**Poisson's ratio, elastic constant C13 and Young's modulus of crystals of space group P-6m2**

This entry holds the Poisson's ratio, elastic constant C13 and Young's modulus of 14 crystals of space group P-6m2, as calculated with PBEsol in VASP.

```
crystal	Poisson's ratio	C13 (GPa)	Young's modulus (GPa)
Ag2AuPd	0.373	108	115.11
Mg2PBr	0.368	23	37.04
ScAlBi2O6	0.359	130	132.25
Ca2PBr	0.358	9	31.33
Ni3Ge2	0.342	96	170.16
Al2AgAuO4	0.333	90	181.98
Y4As2Se3	0.332	27	60.96
CsSn2AsBr2	0.319	25	33.33
Al2InCuO4	0.281	62	218.35
TaMoC2	0.264	165	481.68
HfTiN2	0.261	132	405.27
WN2	0.239	216	594.13
NbAlMoC	0.231	140	313.89
CrMoCN	0.219	208	628.51
```

WN2 has the highest elastic constant C13 here, at 216 GPa, and Ca2PBr the lowest, at 9 GPa. Crystals with a higher elastic constant C13 tend to have a higher Young's modulus as well, though not in every case.

The tendency does not hold for Ag2AuPd and Al2InCuO4. Although Ag2AuPd has the higher elastic constant C13, 108 GPa compared with 62 GPa, its Young's modulus of 115.11 GPa is lower than the 218.35 GPa of Al2InCuO4. The same kind of departure appears for ScAlBi2O6 and Al2AgAuO4. Here ScAlBi2O6 reaches a higher elastic constant C13, 130 GPa as opposed to 90 GPa, and still its Young's modulus is lower, at 132.25 GPa compared with 181.98 GPa for Al2AgAuO4.